**Elastic constant C13, lattice thermal conductivity at 300 K, density and band gap for a set of crystals that contain aluminium**

For this part of the work we calculated the elastic constant C13, lattice thermal conductivity at 300 K, density and band gap of 6 crystals that contain aluminium, using PBEsol as implemented in Quantum ESPRESSO, and the results are collected in the table below.

```
crystal          C13 (GPa)  lattice thermal conductivity at 300 K (W/(m K))  density (g/cm³)  band gap (eV)
Al3AsP2 (I-4m2)       62.0                                               43             2.84            1.4
NbAlO4 (I-4m2)       129.7                                               14             4.45            1.8
AlBAs2 (P3m1)         38.7                                               46             4.30            0.1
Al2CO (R-3m)          84.7                                               15             3.42            0.6
ScAl2N3 (I-4m2)      148.8                                               89             3.34            2.4
Al2InN3 (I-4m2)      146.1                                               91             4.88            1.7
```

Of all the entries, ScAl2N3 shows the highest elastic constant C13, namely 148.8 GPa, and AlBAs2 the lowest, namely 38.7 GPa. In most cases, the crystals whose elastic constant C13 is higher are also those whose band gap is larger. Against this trend, Al2CO combines a higher elastic constant C13 than Al3AsP2 (84.7 GPa versus 62.0 GPa) with a band gap that is smaller (0.6 eV versus 1.4 eV).